Calculated distance to the site's neighbours and change in volume per atom for point defects in crystals that contain molybdenum

We calculated the distance to the site's neighbours and change in volume per atom of 19 point defects in crystals that contain molybdenum with PET-OMat-S, using UPET. The results are collected in the table.

```
crystal      crystal structure                      defect  mean distance to neighbours (Å)  change in volume (%)
Na2MoO4                 spinel  Li-doped, cell of 28 atoms                            2.312                 −2.55
Co3Mo                 P6_3/mmc                     16.7% W                            2.545                  0.12
Li4CrMoO8                 Amm2  Zn-doped, cell of 28 atoms                            2.057                  0.99
Re3MoTe4S4                 R3m  Br-doped, cell of 24 atoms                            2.554                  0.32
W4MoSi10                  Fmmm  Ti-doped, cell of 45 atoms                            2.624                  0.14
TaWMo2                    P2/m                    12.5% Zr                            2.808                  0.50
Re2MoO9                   Cmmm                     11.1% F                            1.947                  3.08
TiMoSi2                 Pmn2_1                      25% Zr                            2.697                  2.66
Al5Mo                     R-3c   W-doped, cell of 48 atoms                            2.789                  0.02
NbMoCN                     R3m   W-doped, cell of 28 atoms                            2.111                 −0.20
MoSi2                   P6_222                     16.7% V                            2.606                 −0.93
CaMoO4                  I4_1/a  Sc-doped, cell of 48 atoms                            2.303                 −2.63
Al5CuMo2                P4/mmm                       5% Hg                            2.818                  1.37
Mo                         bcc                    3.12% Pb                            2.841                  1.36
TaMo                      Cmmm  Nb-doped, cell of 32 atoms                            2.798                  0.01
Ta3Mo3Si2C4              P-3m1                     16.7% V                            2.085                 −0.81
Mg3MoN4                 Pmn2_1   P-doped, cell of 32 atoms                            2.407                  4.08
NiMoP                    P-62m  Co-doped, cell of 27 atoms                            2.582                 −0.11
Mo5SiB2                 I4/mcm  Ge-doped, cell of 32 atoms                            2.646                  0.58
```

In this table, the distance to the site's neighbours and the change in volume per atom showed no clear relation to each other. The distance to the site's neighbours was largest for Mo with 3.12% Pb (2.841 Å) and smallest for Re2MoO9 with 11.1% F (1.947 Å).